# Work function and surface energy in films with (10-10) faces

For this comparison I took 12 films with (10-10) faces and calculated their work function and surface energy with PBE, using SIESTA.

```
crystal              crystal structure    film  work function (eV)  surface energy (J/m²)
NiPd(10-10)                       R-3m   6.2 Å                4.76                  1.796
WN(10-10)                     wurtzite  10.0 Å                4.74                  1.153
CoGe2(10-10)                 CdI2 type   5.3 Å                4.49                  0.420
CoPd(10-10)                       R-3m   5.4 Å                4.49                  1.843
MgCdO2(10-10)                     R-3m   4.5 Å                4.42                  1.639
GaAg2(10-10)                     P-62m  13.6 Å                4.25                  0.849
NbAl2Ru3(10-10)                  P-3m1  15.0 Å                4.14                  2.627
HfTi2N3(10-10)                   P-3m1   5.4 Å                3.72                  2.707
TaNb2N3(10-10)                   P-62m  13.4 Å                3.67                  2.695
ZrTiN2(10-10)                     R-3m   5.4 Å                3.33                  2.662
Zr2TiN3(10-10)                   P-3m1   5.5 Å                3.01                  2.632
Zr3HfNb2C3N3(10-10)               P31m  14.3 Å                3.01                  2.946
```

The surface energy and the work function largely move against each other: the higher the one, the smaller the other, as a rule. The rule does not hold for NiPd(10-10) compared with GaAg2(10-10). Its surface energy is higher (1.796 J/m² versus 0.849 J/m²), but its work function is larger (4.76 eV versus 4.25 eV). Averaging the work function gives 3.12 eV for the 3 crystals that contain zirconium and 4.30 eV for all the others. The surface energy barely separates NbAl2Ru3(10-10) (2.627 J/m²) from Zr2TiN3(10-10) (2.632 J/m²). The work function does, at 4.14 eV against 3.01 eV.